# Computed net spin moment per atom and band gap for crystals that contain barium

The net spin moment per atom and band gap of 6 crystals that contain barium were calculated with HSE06 in VASP, and the results are collected in the following table. The crystal structures used here had previously been relaxed with PBE.

```
crystal       structure  net moment per atom (μB)  band gap (eV)
Ba2LiOsO6         Fm-3m                       0.0           0.00
BaSrTbTaO6        F-43m                       0.6           3.77
Ba2MnHgO4        P4/mmm                       0.0           1.58
Ba2NbRuO6        P4/mmm                       0.1           0.00
BaSrCu4B4O12       I422                       0.2           3.24
BaSrMnSnO6         P3m1                       0.3           3.87
```

The 3 crystals that contain strontium have a mean band gap of 3.63 eV, compared with 0.53 eV for the others. A larger band gap is, for most entries, accompanied by a larger net spin moment per atom. Ba2MnHgO4 and Ba2NbRuO6 run counter to this tendency. With 1.58 eV, Ba2MnHgO4 has a larger band gap than Ba2NbRuO6 with 0.00 eV, but a smaller net spin moment per atom: 0.0 μB compared with 0.1 μB.